# Crystals that contain antimony: density and volume per atom

The table below lists the density and volume per atom of 6 crystals that contain antimony, as calculated with PBE in VASP 6.6.1. The mean atomic mass in the table is not a result of the calculations. It follows directly from the chemical formula.

```
crystal   structure  mean atomic mass (u)  density (g/cm³)  volume per atom (Å³)
Sn2Sb3Te       P4mm                121.72             6.88                 29.38
DyMgSb3        Pmmm                110.42             6.31                 29.06
Si2Sb5Se     P6/mmm                 92.99             5.53                 27.91
ZnGeSb2       P-4m2                 95.38             5.36                 29.58
Zr3Sb4        P-43m                108.67             5.06                 35.67
Al5InSb6         C2                 81.69             4.34                 31.22
```

A general tendency may be observed here: the higher the density, the higher, as a rule, the mean atomic mass. The tendency does not hold in every case. Compare Si2Sb5Se and Zr3Sb4: the former has the higher density (5.53 g/cm³ against 5.06 g/cm³), but its mean atomic mass is lower (92.99 u against 108.67 u). The lower density of Zr3Sb4 compared with Si2Sb5Se, despite its heavier atoms, is explained entirely by the space the atoms occupy. For Zr3Sb4 the volume per atom is 35.67 Å³, and for Si2Sb5Se it is 27.91 Å³. The highest density in the table belongs to Sn2Sb3Te (6.88 g/cm³), the lowest to Al5InSb6 (4.34 g/cm³).